Calculated density, volume per atom and Fermi velocity of crystals of space group P3m1

The table lists density, volume per atom and Fermi velocity for 16 crystals of space group P3m1, calculated with PBE in Quantum ESPRESSO.

```json
[
  {"crystal": "LaCuO2", "density (g/cm³)": 5.718, "volume per atom (Å³)": 17.02, "mean Fermi velocity (×10⁵ m/s)": 1.62},
  {"crystal": "HfCuN2", "density (g/cm³)": 9.410, "volume per atom (Å³)": 11.91, "mean Fermi velocity (×10⁵ m/s)": 2.43},
  {"crystal": "FeNi2Pt", "density (g/cm³)": 12.088, "volume per atom (Å³)": 12.65, "mean Fermi velocity (×10⁵ m/s)": 2.57},
  {"crystal": "CoHgAsBr", "density (g/cm³)": 7.338, "volume per atom (Å³)": 23.44, "mean Fermi velocity (×10⁵ m/s)": 2.72},
  {"crystal": "InAgSO", "density (g/cm³)": 5.569, "volume per atom (Å³)": 20.18, "mean Fermi velocity (×10⁵ m/s)": 2.79},
  {"crystal": "InAuSe2", "density (g/cm³)": 6.584, "volume per atom (Å³)": 29.62, "mean Fermi velocity (×10⁵ m/s)": 3.20},
  {"crystal": "Hf2AlCu", "density (g/cm³)": 9.926, "volume per atom (Å³)": 18.72, "mean Fermi velocity (×10⁵ m/s)": 3.23},
  {"crystal": "GaAuTe2", "density (g/cm³)": 6.733, "volume per atom (Å³)": 32.18, "mean Fermi velocity (×10⁵ m/s)": 3.35},
  {"crystal": "CoSnN2", "density (g/cm³)": 6.545, "volume per atom (Å³)": 13.04, "mean Fermi velocity (×10⁵ m/s)": 3.52},
  {"crystal": "TaNbCN", "density (g/cm³)": 11.076, "volume per atom (Å³)": 11.24, "mean Fermi velocity (×10⁵ m/s)": 3.64},
  {"crystal": "VMoC", "density (g/cm³)": 7.485, "volume per atom (Å³)": 11.75, "mean Fermi velocity (×10⁵ m/s)": 4.55},
  {"crystal": "TaVN", "density (g/cm³)": 11.193, "volume per atom (Å³)": 12.16, "mean Fermi velocity (×10⁵ m/s)": 4.57},
  {"crystal": "LiGaTeS", "density (g/cm³)": 4.678, "volume per atom (Å³)": 20.97, "mean Fermi velocity (×10⁵ m/s)": 4.78},
  {"crystal": "InNiCu", "density (g/cm³)": 8.923, "volume per atom (Å³)": 14.71, "mean Fermi velocity (×10⁵ m/s)": 5.72},
  {"crystal": "TiPbAsN", "density (g/cm³)": 7.159, "volume per atom (Å³)": 19.95, "mean Fermi velocity (×10⁵ m/s)": 6.89},
  {"crystal": "In2NiSn", "density (g/cm³)": 7.478, "volume per atom (Å³)": 22.60, "mean Fermi velocity (×10⁵ m/s)": 6.91}
]
```

The highest Fermi velocity in the table belongs to In2NiSn (6.91 ×10⁵ m/s), the lowest to LaCuO2 (1.62 ×10⁵ m/s). Within this set, Fermi velocity does not follow density in any clear way. Mean Fermi velocity: 5.07 ×10⁵ m/s for the 3 crystals that contain nickel, 3.64 ×10⁵ m/s for the remaining ones. VMoC and In2NiSn are nearly matched in density, at 7.485 g/cm³ and 7.478 g/cm³. Their Fermi velocity values, 4.55 ×10⁵ m/s and 6.91 ×10⁵ m/s, are not.